Calculated quantities: maximum shift of a host atom and outward shift of the neighbours. Set: 14 point defects in crystals that contain antimony. Method: rVV10. Program: unnamed code.

\begin{tabular}{lrrrr}
\hline
crystal & crystal structure & defect & max. shift of a host atom (Å) & mean outward shift of neighbours (Å) \\
\hline
GeSb2Te2Se2 & R3m & Se vacancy (6-fold site), cell of 27 atoms & 0.127 & -0.07 \\
GeSnSb4Te8 & R-3m & Te-on-Sb antisite (site 2 of 2), cell of 42 atoms & 0.260 & 0.03 \\
SbAsS3 & C2/m & S-on-As antisite, cell of 30 atoms & 0.644 & 0.19 \\
GeBiSbTe4 & R-3m & Ge vacancy (site 2 of 2), cell of 41 atoms & 0.112 & -0.01 \\
ScGeSbTe4 & R3m & Te vacancy (next to 3 Sb and 3 Sc), cell of 27 atoms & 0.223 & -0.04 \\
Ga2GeSb2Te7 & P3m1 & Sb vacancy (site 2 of 2), cell of 35 atoms & 1.681 & 0.41 \\
GeBi2Sb2Te7 & P3m1 & Sb-on-Ge antisite, cell of 48 atoms & 0.110 & 0.07 \\
In3GeSbSe7 & P3m1 & Ge-on-In antisite (site 2 of 3), cell of 36 atoms & 0.099 & -0.02 \\
SbAsSe3 & Pnma & As vacancy, cell of 39 atoms & 0.552 & -0.15 \\
GaAuSb2Te5 & P3m1 & Ga vacancy, cell of 35 atoms & 0.316 & 0.00 \\
GeBiSb3Te7 & P3m1 & Bi-on-Te antisite (site 6 of 7), cell of 36 atoms & 0.058 & -0.03 \\
GeSb2Te2S2 & R3m & Te vacancy (3-fold site), cell of 27 atoms & 0.385 & -0.18 \\
YGeSbTe4 & – & Sb vacancy, sheet, cell of 27 atoms & 0.168 & 0.01 \\
GeSb4Te7 & P-3m1 & Te-on-Sb antisite (site 2 of 2), cell of 36 atoms & 0.059 & 0.03 \\
\hline
\end{tabular}

Sorting the entries by outward shift of the neighbours does not produce any recognizable order in maximum shift of a host atom. Outward shift of the neighbours ranges from -0.18 Å for the Te vacancy in GeSb2Te2S2 to 0.41 Å for the Sb vacancy in Ga2GeSb2Te7.